## A table of crystals of space group R3 with their density and Debye temperature

The table lists 9 crystals of space group R3 with their density and Debye temperature, calculated with PET-OMAD-S in UPET.

| crystal | density (g/cm³) | elastic Debye temperature (K) |
|---|---|---|
| Li2MoSnO6 | 5.193 | 601.1 |
| Si13C | 2.458 | 619.9 |
| Si3Sn3N8 | 5.388 | 523.3 |
| Ga7Sb3As4 | 5.465 | 282.1 |
| Ru4Si3Sn | 9.037 | 427.8 |
| Pd4Se5S3 | 6.889 | 208.6 |
| Li2TiWO6 | 5.702 | 533.8 |
| Na2TiWO6 | 5.508 | 441.5 |
| TiAg2WO6 | 7.904 | 297.4 |

The density and the Debye temperature tend to move in opposite directions: a higher density usually means a lower Debye temperature. For Ru4Si3Sn and Ga7Sb3As4, the density is 9.037 g/cm³ and 5.465 g/cm³, and the Debye temperature is 427.8 K and 282.1 K. Here the crystal with the higher density has the higher Debye temperature, against the tendency. The highest density belongs to Ru4Si3Sn, at 9.037 g/cm³. The lowest belongs to Si13C, at 2.458 g/cm³. The density is 5.388 g/cm³ for Si3Sn3N8 and 5.465 g/cm³ for Ga7Sb3As4, nearly the same. The Debye temperature, however, is 523.3 K for Si3Sn3N8 and 282.1 K for Ga7Sb3As4. Calculations of this kind do not show whether all of these crystals can be made. Some of them exist only on paper.